# Films with (111) faces: surface energy and mean nearest-neighbour distance

This table contains calculated values of the surface energy and mean nearest-neighbour distance for 12 films with (111) faces. The calculations were made with PBEsol in Quantum ESPRESSO.

```json
[
  {"crystal": "La(111)", "crystal structure": "fcc", "film": "11.8 Å", "surface energy (J/m²)": 0.8, "mean nearest-neighbour distance (Å)": 3.52},
  {"crystal": "La3Mg(111)", "crystal structure": "Cu3Au type", "film": "11.6 Å", "surface energy (J/m²)": 0.8, "mean nearest-neighbour distance (Å)": 3.43},
  {"crystal": "YSn3(111)", "crystal structure": "Cu3Au type", "film": "5.4 Å", "surface energy (J/m²)": 0.6, "mean nearest-neighbour distance (Å)": 3.20},
  {"crystal": "BaCl2(111)", "crystal structure": "fluorite", "film": "12.5 Å", "surface energy (J/m²)": 0.2, "mean nearest-neighbour distance (Å)": 3.12},
  {"crystal": "Mg2Sn(111)", "crystal structure": "antifluorite", "film": "11.7 Å", "surface energy (J/m²)": 0.5, "mean nearest-neighbour distance (Å)": 2.87},
  {"crystal": "Pd(111)", "crystal structure": "fcc", "film": "20.1 Å", "surface energy (J/m²)": 1.7, "mean nearest-neighbour distance (Å)": 2.74},
  {"crystal": "AlPt3(111)", "crystal structure": "Cu3Au type", "film": "4.5 Å", "surface energy (J/m²)": 2.0, "mean nearest-neighbour distance (Å)": 2.63},
  {"crystal": "RuGe2(111)", "crystal structure": "fluorite", "film": "16.9 Å", "surface energy (J/m²)": 0.8, "mean nearest-neighbour distance (Å)": 2.51},
  {"crystal": "TaCo3(111)", "crystal structure": "Cu3Au type", "film": "6.2 Å", "surface energy (J/m²)": 3.1, "mean nearest-neighbour distance (Å)": 2.49},
  {"crystal": "SrF2(111)", "crystal structure": "fluorite", "film": "13.2 Å", "surface energy (J/m²)": 0.4, "mean nearest-neighbour distance (Å)": 2.48},
  {"crystal": "Li2S(111)", "crystal structure": "antifluorite", "film": "6.6 Å", "surface energy (J/m²)": 0.4, "mean nearest-neighbour distance (Å)": 2.42},
  {"crystal": "CdF2(111)", "crystal structure": "fluorite", "film": "15.6 Å", "surface energy (J/m²)": 0.4, "mean nearest-neighbour distance (Å)": 2.33}
]
```

Sorting by the surface energy does not bring the mean nearest-neighbour distance into any recognisable order. The mean nearest-neighbour distance ranges from 2.33 Å for CdF2(111) to 3.52 Å for La(111).